In this round I calculated maximum gap near the Fermi level and distance to the site's neighbours for 7 point defects in crystals that contain zinc using CP2K with PBEsol, and I list the values here.

```
crystal       crystal structure                                            defect  max. gap near the Fermi level (eV)  mean distance to neighbours (Å)
ZnTe                zinc blende                                           3.7% Cl                                0.81                           2.6540
Ba3ZnN2O                 P4/mmm                        As-doped, cell of 28 atoms                                0.73                           2.2019
ZnSnP2                    I-42d                        Lu-doped, cell of 40 atoms                                0.86                           2.6213
Sr2ZnCu2S2O2             I4/mmm                                            10% Cl                                0.53                           2.9954
NaZnAs                   P4/nmm  25% Te, +2.25% biaxial strain in the (001) plane                                0.37                           2.8190
ZnCdTe2                   P-4m2                        Ga-doped, cell of 32 atoms                                0.47                           2.7606
MgZnO2                    P-4m2     25% In, +2% biaxial strain in the (001) plane                                0.89                           2.1207
```

Sr2ZnCu2S2O2 with 10% Cl comes out with the largest distance to the site's neighbours in the table, 2.9954 Å, while the smallest distance to the site's neighbours, 2.1207 Å, belongs to MgZnO2 with 25% In. On the whole, a smaller distance to the site's neighbours is mostly found in the crystals whose maximum gap near the Fermi level is larger. The trend does not hold for ZnTe with 3.7% Cl and As-doped Ba3ZnN2O. Although the maximum gap near the Fermi level of ZnTe with 3.7% Cl is larger (0.81 eV compared with 0.73 eV), its distance to the site's neighbours of 2.6540 Å is larger than the 2.2019 Å of As-doped Ba3ZnN2O. The mean distance to the site's neighbours differs between the two groups, at 2.4393 Å for the 3 crystals that contain oxygen and 2.7137 Å for all others.